A table of crystals that contain platinum and their density, mean nearest-neighbour distance and formation energy

This table collects 10 crystals that contain platinum together with their density, mean nearest-neighbour distance and formation energy. The values come from calculations with PBE, run in SIESTA 5.4.2. You do not need a calculation for the mean atomic mass: it comes straight from the formula.

```
crystal      structure  mean atomic mass (u)  density (g/cm³)  mean nearest-neighbour distance (Å)  formation energy (eV/atom)
Ti2NiPtSi2      Pmc2_1                 67.61             7.91                               2.4382                     −0.9458
NiPtSi2         Pmn2_1                 77.49             9.24                               2.3709                     −0.5492
Fe2Ni4PdPt        Pmmm                 81.00            10.84                               2.5966                     −0.1216
Ti2AgPt         P4/mmm                 99.67            10.11                               2.7880                     −0.4081
Cu5AgPt2          Cmmm                101.97            12.37                               2.6288                     −0.0655
AgPtRu3            R3m                121.23            13.45                               2.6672                      0.2294
Ag4Pt             R-3m                125.31            12.16                               2.8730                     −0.0189
CuPtIr            P3m1                150.28            17.56                               2.6552                      0.0466
CuPt3       Cu3Au type                162.20            18.30                               2.7508                     −0.1023
PdPt4             R-3m                177.35            18.99                               2.7904                     −0.0148
```

Crystals with a higher mean atomic mass mostly have a larger mean nearest-neighbour distance as well. CuPtIr and Ti2AgPt go against this. With 150.28 u, CuPtIr has the higher mean atomic mass (for Ti2AgPt it is 99.67 u), but the mean nearest-neighbour distance of CuPtIr, 2.6552 Å, is smaller than that of Ti2AgPt, 2.7880 Å. CuPt3 and Ag4Pt are another exception: CuPt3 has the higher mean atomic mass (162.20 u against 125.31 u), yet its mean nearest-neighbour distance is smaller than that of Ag4Pt (2.7508 Å against 2.8730 Å). The mean nearest-neighbour distance runs from 2.3709 Å for NiPtSi2 up to 2.8730 Å for Ag4Pt.